Computed volume per atom and formation energy for crystals that contain dysprosium

Calculations with PBE, carried out in VASP, provided the volume per atom and formation energy of the 14 crystals that contain dysprosium given in the table. The column for the mean atomic mass contains no calculated results, since this quantity is determined by the formula.

```
crystal,structure,volume per atom (Å³),mean atomic mass (u),formation energy (eV/atom)
Dy4FeBi2,I-42d,27.3,160.5,-0.37
La5Dy2Ni2Bi,P4/mbm,30.2,134.6,-0.30
Dy4NiAs,P4/mcc,24.8,130.6,-0.55
Dy9Cr4B,P6_3/mmc,23.4,120.1,0.20
Dy3Co4Sn4,Immm,20.1,108.9,-0.36
Dy3V3In,P2_1/m,23.1,107.9,0.22
Dy3Mn6NiC2,R-3m,13.9,75.0,-0.10
DyCr6Ge6,P6/mmm,14.4,70.0,-0.19
Dy4Fe13B4,Cmmm,14.1,67.6,-0.01
Dy3AlNiS7,P6_3,20.2,66.5,-1.85
Dy3Co11B4,P6/mmm,11.8,65.5,-0.37
Dy2Ni3Si6,Cmmm,16.0,60.9,-0.46
DyCr4Al8,I4/mmm,15.5,45.1,-0.21
DyV4Al8,I4/mmm,16.6,44.8,-0.26
```

The largest volume per atom in the table is found for La5Dy2Ni2Bi, at 30.2 Å³, and the smallest for Dy3Co11B4, at 11.8 Å³. In general, a higher mean atomic mass is accompanied by a larger volume per atom. Counter to this tendency, the volume per atom of Dy3Mn6NiC2 (13.9 Å³) is smaller than that of DyV4Al8 (16.6 Å³), even though the mean atomic mass of Dy3Mn6NiC2 is higher (75.0 u vs 44.8 u). Dy4Fe13B4 and Dy2Ni3Si6 constitute a further exception. The mean atomic mass of Dy4Fe13B4 (67.6 u) is higher than that of Dy2Ni3Si6 (60.9 u), but its volume per atom (14.1 Å³) is smaller than that of Dy2Ni3Si6 (16.0 Å³). Dy3AlNiS7 and Dy3Co11B4 have nearly the same mean atomic mass (66.5 u and 65.5 u), but their volumes per atom differ clearly (20.2 Å³ and 11.8 Å³).